# Band gap, work function and mean nearest-neighbour distance of sheets that contain bromine from calculation

Here I collect 9 sheets that contain bromine and give their band gap, work function and mean nearest-neighbour distance, each calculated with LDA using CP2K.

\begin{tabular}{lrrrr}
\hline
crystal & form & band gap (eV) & work function (eV) & mean nearest-neighbour distance (Å) \\
\hline
TiBrO & single layer & 0.00 & 5.133 & 2.178 \\
CoSBr & single layer & 0.00 & 5.768 & 2.251 \\
NiSBr & single layer & 0.00 & 5.468 & 2.265 \\
ZrTiP2Br2 & single layer & 0.00 & 5.351 & 2.474 \\
ZrTiAs2Br2 & single layer & 0.00 & 5.117 & 2.543 \\
ZrTiBr2 & parallel, Br over a hollow & 0.00 & 4.330 & 2.652 \\
ZrTiSb2Br2 & single layer & 0.00 & 4.918 & 2.668 \\
ZrTiBi2Br2 & single layer & 0.00 & 4.726 & 2.698 \\
LaBr2 & 3 layers & 0.00 & 4.490 & 2.999 \\
\hline
\end{tabular}

As a tendency, the mean nearest-neighbour distance falls as the work function rises in this table. The tendency does not hold for NiSBr and TiBrO. The work function of NiSBr is 5.468 eV and that of TiBrO is 5.133 eV, but the mean nearest-neighbour distance of NiSBr, 2.265 Å, is larger than the 2.178 Å of TiBrO. Of all the crystals here, LaBr2 has the largest mean nearest-neighbour distance (2.999 Å), while TiBrO has the smallest (2.178 Å).